Calculations with MACE-MPA-0, carried out in MACE, yielded the bulk modulus, formation energy and shear modulus of the 11 crystals that contain silver shown in the table.

| crystal | structure | bulk modulus (GPa) | formation energy (eV/atom) | shear modulus (GPa) |
|---|---|---|---|---|
| NaAg3Ge2S6 | P1 | 41 | -0.3789 | 10.68 |
| Cd2Ag3BiO6 | C2/m | 83 | -0.8350 | 22.40 |
| LaAl3Ag2 | P6/mmm | 84 | -0.3807 | 43.68 |
| NiAg2Hg | C2/m | 84 | 0.1639 | 20.95 |
| Mg2AgBiO4 | Pmc2_1 | 85 | -1.6124 | 22.43 |
| Y2CuAgO4 | P-3m1 | 105 | -2.4553 | 31.78 |
| Zn4Ni3Ag | Cmmm | 120 | -0.1789 | 37.09 |
| CoCu2Ag | C2/m | 129 | 0.2539 | 46.17 |
| TaAg | Cmmm | 133 | 0.3553 | 30.32 |
| InAgPt2 | P4/mmm | 147 | -0.3000 | 49.53 |
| AlAgPt2W12 | P2/m | 298 | 0.0915 | 93.41 |

The highest shear modulus in the table is found for AlAgPt2W12 (93.41 GPa), the lowest for NaAg3Ge2S6 (10.68 GPa). A general tendency is observed for the shear modulus and the bulk modulus to rise together. An exception is formed by LaAl3Ag2 and TaAg: LaAl3Ag2 has the higher shear modulus (43.68 GPa against 30.32 GPa), yet its bulk modulus is lower (84 GPa against 133 GPa).